Computed minimum direct gap and electron affinity for a set of films that contain selenium

The following table contains calculated minimum direct gap and electron affinity for 10 films that contain selenium. All calculations used PBE and were run in VASP. Prior to these calculations, the geometries were optimised with PBEsol.

| crystal | crystal structure | film | minimum direct gap (eV) | electron affinity (eV) |
|---|---|---|---|---|
| GaCuSe2(110) | I-42d | 3.9 Å | 1.88 | 3.7 |
| ZnCdTeSe(11-20) | P3m1 | 8.6 Å | 1.74 | 3.8 |
| InCuSe2(11-20) | P3m1 | 4.1 Å | 1.04 | 4.0 |
| ZrHfSe4(100) | I-4m2 | 10.5 Å | 0.80 | 5.2 |
| Cd5TeSeS3(11-20) | R3m | 4.2 Å | 2.05 | 3.7 |
| SnSeS(110) | Imma | 10.6 Å | 0.57 | 5.2 |
| RbBSe3(010) | P2_1/c | 12.3 Å | 1.85 | 2.0 |
| Sc2GeTe3Se(100) | Imm2 | 14.3 Å | 0.51 | 4.2 |
| GaInTl2Se4(110) | P2/m | 17.0 Å | 0.30 | 4.4 |
| ZnCdSe2(010) | Cm | 8.3 Å | 1.81 | 4.0 |

The values of minimum direct gap span the interval between 0.30 eV, for GaInTl2Se4(110), and 2.05 eV, for Cd5TeSeS3(11-20). Crystals with a larger minimum direct gap generally have a smaller electron affinity, although the trend is not without exceptions. The trend does not hold for ZrHfSe4(100) and Sc2GeTe3Se(100). The minimum direct gap is larger for ZrHfSe4(100) (0.80 eV) than for Sc2GeTe3Se(100) (0.51 eV), but the electron affinity of ZrHfSe4(100), 5.2 eV, is larger than the 4.2 eV of Sc2GeTe3Se(100).